### Crystals that contain selenium, calculated formation energy and volume per atom

In the table, 9 crystals that contain selenium are given with their formation energy and volume per atom, which were obtained from rev-vdW-DF2 calculations in VASP. Mean atomic masses are taken from the formulas and are not results of the calculations.

| crystal | formation energy (eV/atom) | mean atomic mass (u) | volume per atom (Å³) |
|---|---|---|---|
| MgSn5Se6 (P4mm) | −0.42 | 91.0 | 27.4 |
| Hf2Mo2Te7Se (Pm) | −0.50 | 126.8 | 27.0 |
| Sn2SeS (P2_1/c) | −0.53 | 87.1 | 26.0 |
| Ti2W2Te6SeS (Pm) | −0.46 | 111.7 | 24.8 |
| Mo4Te7Se (Cm) | −0.30 | 113.0 | 24.8 |
| Pt4Se7S (P3m1) | −0.38 | 113.8 | 20.2 |
| TaWSe2S2 (Pm) | −0.85 | 97.8 | 20.0 |
| TiW3SeS7 (P3m1) | −0.99 | 75.2 | 18.5 |
| Au2Rh2SeC (P4mm) | 0.66 | 115.1 | 16.6 |

For MgSn5Se6, a volume per atom of 27.4 Å³ is calculated, which is the largest in the table. The smallest volume per atom is that of Au2Rh2SeC, 16.6 Å³. In this table, volume per atom and formation energy do not appear to be related in any clear way. The 3 crystals that contain tellurium have a mean volume per atom of 25.5 Å³, the others one of 21.4 Å³.